# A worked example: density of states near the Fermi level and work function in films with (11-20) faces

Each row of the table is one of 15 films with (11-20) faces, and the columns give the density of states near the Fermi level and work function. These values were obtained by calculation with r2SCAN in VASP. The structures used here were relaxed beforehand with PBEsol, another method.

```
crystal            crystal structure                    film  DOS within 0.2 eV of the Fermi level (states/eV per atom)  work function (eV)
Ce2NiSi3(11-20)                P-6m2                   4.0 Å                                                       1.60                 4.0
LaHg2(11-20)                       –  8 Å, Hg at the surface                                                       0.91                 3.9
NbN(11-20)                   WC type                   4.4 Å                                                       0.80                 3.8
TiMoN2(11-20)                  P-6m2                   5.2 Å                                                       0.64                 3.1
Al6Ni(11-20)                    R-3m                   4.2 Å                                                       0.59                 4.4
AlNiCu2(11-20)                  R-3m                   7.8 Å                                                       0.58                 4.5
TiMoN(11-20)                    P3m1                   7.5 Å                                                       0.58                 3.4
SrMn2P2(11-20)                 P-3m1                   3.8 Å                                                       0.57                 2.9
Ge3C(11-20)                     P3m1                   5.4 Å                                                       0.54                 5.0
TiAl(11-20)                  WC type                   5.7 Å                                                       0.51                 3.4
Al5NiCuPt2(11-20)               P3m1                   6.1 Å                                                       0.49                 4.6
LaCuO3(11-20)                   R-3c                   5.5 Å                                                       0.45                 6.4
MoC(11-20)                         –   7 Å, C at the surface                                                       0.41                 4.2
SnGeSiC(11-20)                  P3m1                   5.6 Å                                                       0.23                 5.1
NaMoO2(11-20)                   R-3m                   7.1 Å                                                       0.19                 2.4
```

Knowing the density of states near the Fermi level of a crystal in this table tells you little about its work function. Start by finding the ends of the range. Ce2NiSi3(11-20) has the highest density of states near the Fermi level in the table, 1.60 states/eV per atom, and NaMoO2(11-20) has the lowest density of states near the Fermi level, 0.19 states/eV per atom.